The table contains 13 phosphorus-doped crystals. For each crystal it shows the maximum gap near the Fermi level, substitution energy and distance to the site's neighbours, calculated with r2SCAN in VASP.

<table>
<tr><th>crystal</th><th>crystal structure</th><th>defect</th><th>max. gap near the Fermi level (eV)</th><th>substitution energy (eV)</th><th>mean distance to neighbours (Å)</th></tr>
<tr><td>AlSb</td><td>zinc blende</td><td>P-doped, cell of 32 atoms</td><td>1.4</td><td>−0.6</td><td>2.44</td></tr>
<tr><td>AlIn2As3</td><td>I-4m2</td><td>P-doped, cell of 30 atoms</td><td>0.8</td><td>0.0</td><td>2.49</td></tr>
<tr><td>CuAgS</td><td>Pnma</td><td>P-doped, cell of 24 atoms</td><td>0.4</td><td>0.6</td><td>2.33</td></tr>
<tr><td>ZrPdSn</td><td>half-Heusler</td><td>P-doped, cell of 24 atoms</td><td>0.6</td><td>0.6</td><td>2.65</td></tr>
<tr><td>GeSnTeS</td><td>R3m</td><td>P-doped, cell of 28 atoms</td><td>0.3</td><td>0.7</td><td>2.47</td></tr>
<tr><td>SiGe9</td><td>I-4m2</td><td>P-doped, cell of 30 atoms</td><td>0.5</td><td>0.8</td><td>2.42</td></tr>
<tr><td>TiSi4C5</td><td>R3m</td><td>P-doped, cell of 40 atoms</td><td>1.7</td><td>1.1</td><td>1.84</td></tr>
<tr><td>ScInSe2</td><td>R3m</td><td>P-doped, cell of 28 atoms</td><td>0.2</td><td>1.6</td><td>2.68</td></tr>
<tr><td>Cd4Hg2Se5S</td><td>P3m1</td><td>P-doped, cell of 36 atoms</td><td>0.3</td><td>2.1</td><td>2.49</td></tr>
<tr><td>AlGa5N6</td><td>R3</td><td>P-doped, cell of 48 atoms</td><td>2.4</td><td>2.5</td><td>2.21</td></tr>
<tr><td>ZnS</td><td>wurtzite</td><td>P-doped, cell of 36 atoms</td><td>2.6</td><td>2.7</td><td>2.31</td></tr>
<tr><td>SiC</td><td>wurtzite</td><td>P-doped, cell of 48 atoms</td><td>2.4</td><td>3.6</td><td>2.16</td></tr>
<tr><td>AlAgO2</td><td>P6_3/mmc</td><td>P-doped, cell of 32 atoms</td><td>0.6</td><td>6.6</td><td>2.49</td></tr>
</table>

The maximum gap near the Fermi level and the distance to the site's neighbours tend to move in opposite directions: a larger maximum gap near the Fermi level usually goes with a smaller distance to the site's neighbours. Compare P-doped AlIn2As3 and P-doped CuAgS. P-doped AlIn2As3 has the larger maximum gap near the Fermi level, 0.8 eV against 0.4 eV. Its distance to the site's neighbours, however, is larger: 2.49 Å against 2.33 Å. Of all crystals in the table, P-doped ScInSe2 has the largest distance to the site's neighbours and P-doped TiSi4C5 the smallest. Two conventions apply to the defect energies: the defects are neutral, and atoms are exchanged with the pure elements.